## Electron affinity, ionisation energy and band gap of single layers: calculated values

Using Quantum ESPRESSO 7.5 and rVV10, we determined the electron affinity, ionisation energy and band gap of 10 single layers. The table summarizes these results.

| crystal | electron affinity (eV) | ionisation energy (eV) | band gap (eV) |
|---|---|---|---|
| AlN | 2.66 | 5.357 | 2.7 |
| WMoTe4 | 3.94 | 4.960 | 1.0 |
| PbO | 2.31 | 4.774 | 2.5 |
| WTe2 | 3.76 | 4.771 | 1.0 |
| PdS2 | 4.55 | 5.716 | 1.2 |
| CdCl2 | 4.40 | 8.094 | 3.7 |
| SiP | 4.04 | 5.946 | 1.9 |
| BAs | 4.20 | 4.969 | 0.8 |
| YBiI6 | 3.67 | 6.598 | 2.9 |
| GeS | 3.38 | 5.128 | 1.7 |

The data showed a general tendency for the ionisation energy to be higher where the band gap was larger. The tendency did not hold for PbO compared with PdS2: with a larger band gap (2.5 eV against 1.2 eV), PbO had a lower ionisation energy, 4.774 eV against 5.716 eV. Of the crystals listed, CdCl2 had the largest band gap (3.7 eV) and BAs the smallest (0.8 eV).